**Point defects in crystals that contain strontium: computed change in volume per atom and gap between filled and empty levels**

The table below gives the change in volume per atom and gap between filled and empty levels of 8 point defects in crystals that contain strontium, all calculated with HSE06 in the unnamed code.

```
crystal	crystal structure	defect	change in volume (%)	gap between filled and empty levels (eV)
SrO2	Cmcm	25% Ba	5.5	4.345
SrSnO3	Imma	4.17% S	3.2	2.959
Sr3Ti2O7	I4/mmm	Se-doped, cell of 48 atoms	4.0	2.676
Sr3Al2O6	I4/mmm	P-doped, cell of 44 atoms	4.3	1.973
Sr3V2O8	R-3m	8.33% In	-0.4	1.248
SrCuAs	P6_3/mmc	12.5% Sn	2.7	0.000
SrHfO3	I4/mcm	K-doped, cell of 30 atoms	0.9	0.000
SrYCuSe3	Cmcm	25% Pd	0.0	0.000
```

SrO2 with 25% Ba has the largest change in volume per atom in the table (5.5 %). The smallest change in volume per atom belongs to Sr3V2O8 with 8.33% In (-0.4 %). There is a tendency for the change in volume per atom to be larger in crystals whose gap between filled and empty levels is larger. SrSnO3 with 4.17% S and P-doped Sr3Al2O6 go against this. The gap between filled and empty levels of SrSnO3 with 4.17% S is larger (2.959 eV against 1.973 eV), but its change in volume per atom is smaller (3.2 % against 4.3 %).